For 8 crystals that contain tungsten we calculated the product of resistivity and mean free path, degree of spin polarisation near the Fermi level and Drude plasma energy with PBE in VASP, and the results are in the table below.

```
crystal,resistivity × mean free path (×10⁻¹⁶ Ω m²),degree of spin polarisation (%),Drude plasma energy (eV)
Mn2AlW (Heusler),13.30,77.86,3.083
CrWN2 (P3m1),17.77,46.37,2.973
CrW2N3 (P-6m2),10.33,42.71,3.911
CoAgW2 (Pmmm),8.13,20.31,5.275
HfCrWC3 (P3m1),24.06,17.55,2.988
Co2RhW (P4/mmm),13.92,16.78,3.978
TiCoRuW (P4mm),9.85,11.49,4.582
CoW3 (Cu3Au type),5.02,7.38,7.054
```

The degree of spin polarisation near the Fermi level ranges from 7.38 % for CoW3 up to 77.86 % for Mn2AlW. There is a rough trend that the degree of spin polarisation near the Fermi level is lower where the Drude plasma energy is higher.

CrW2N3 and HfCrWC3 go the other way. Although the Drude plasma energy of CrW2N3 (3.911 eV) is higher than that of HfCrWC3 (2.988 eV), the degree of spin polarisation near the Fermi level of CrW2N3 (42.71 %) is higher than that of HfCrWC3 (17.55 %). CoAgW2 and Co2RhW are a further case. With a Drude plasma energy of 5.275 eV against 3.978 eV, CoAgW2 has the higher Drude plasma energy, and still its degree of spin polarisation near the Fermi level is higher: 20.31 % for CoAgW2, 16.78 % for Co2RhW.